Values of work function, band gap, mean nearest-neighbour distance and surface energy in a set of films that contain sulfur

For 11 films that contain sulfur, the work function, band gap, mean nearest-neighbour distance and surface energy were calculated with PBEsol using VASP 6.6.1, and the results are collected below.

```
crystal        crystal structure    film  work function (eV)  band gap (eV)  mean nearest-neighbour distance (Å)  surface energy (J/m²)
PdSeS(010)                Pca2_1   5.7 Å                4.80            0.0                               2.2411                  0.876
CoMo2S4(100)                C2/m   5.5 Å                3.92            0.0                               2.1868                  2.746
InS(010)                    Pnnm  10.7 Å                4.36            0.0                               2.5713                  0.774
CeBiS2O(100)              P4/nmm   8.0 Å                3.81            0.0                               2.4564                  0.585
CuAsS(001)                  Pnma   8.1 Å                4.91            0.0                               2.2003                  1.082
NaCrS2(11-20)               R-3m   5.3 Å                3.81            0.0                               2.3866                  0.838
NiS(11-20)                   R3m   9.4 Å                5.30            0.0                               2.1837                  0.815
RuSbS(001)                P2_1/c  11.5 Å                4.67            0.0                               2.3692                  1.285
LiNiSO(11-20)                R3m   9.1 Å                4.55            0.0                               1.9634                  0.849
Hf2P2S(11-20)              P-3m1   3.8 Å                4.53            0.0                               2.4558                  0.715
PbSnS2(110)               P4/mmm  14.6 Å                3.66            0.0                               2.7581                  0.275
```

LiNiSO(11-20) sits at the bottom of the mean nearest-neighbour distance range with 1.9634 Å, and PbSnS2(110) at the top with 2.7581 Å. Crystals with a higher surface energy tend to have a smaller mean nearest-neighbour distance. Compared with NiS(11-20), RuSbS(001) has a higher surface energy (1.285 J/m² versus 0.815 J/m²) and yet a larger mean nearest-neighbour distance (2.3692 Å versus 2.1837 Å).